Crystals of space group P-3c1: band gap on the k-point mesh and lattice parameter c

For 7 crystals of space group P-3c1, the band gap on the k-point mesh and lattice parameter c were calculated with PBE+U in VASP. The values are given below. Zero stands for any gap under 0.1 eV.

<table>
<tr><th>crystal</th><th>gap on the k-point mesh (eV)</th><th>c (Å)</th></tr>
<tr><td>BaFe2Si2O8</td><td>3.28</td><td>16.23</td></tr>
<tr><td>SrCr2Si2O8</td><td>2.22</td><td>16.37</td></tr>
<tr><td>CaCr2Si2O8</td><td>2.20</td><td>15.83</td></tr>
<tr><td>Nb2Mn2Zn2O9</td><td>2.00</td><td>14.62</td></tr>
<tr><td>Ta2Mn2Co2O9</td><td>0.13</td><td>14.54</td></tr>
<tr><td>V4Cu2O9</td><td>0.00</td><td>14.04</td></tr>
<tr><td>Mn2Ni2Ir2O9</td><td>0.00</td><td>14.09</td></tr>
</table>

As a rule, the band gap on the k-point mesh rises with the lattice parameter c in this table. SrCr2Si2O8 and BaFe2Si2O8 run against this. SrCr2Si2O8 has the larger lattice parameter c (16.37 Å against 16.23 Å), but its band gap on the k-point mesh, 2.22 eV, is smaller than the 3.28 eV of BaFe2Si2O8. Nb2Mn2Zn2O9 and Ta2Mn2Co2O9 have nearly the same lattice parameter c (14.62 Å and 14.54 Å) but clearly different band gaps on the k-point mesh (2.00 eV and 0.13 eV).

Calculations of this kind do not show whether all of these crystals can be made. Some of them exist only on paper.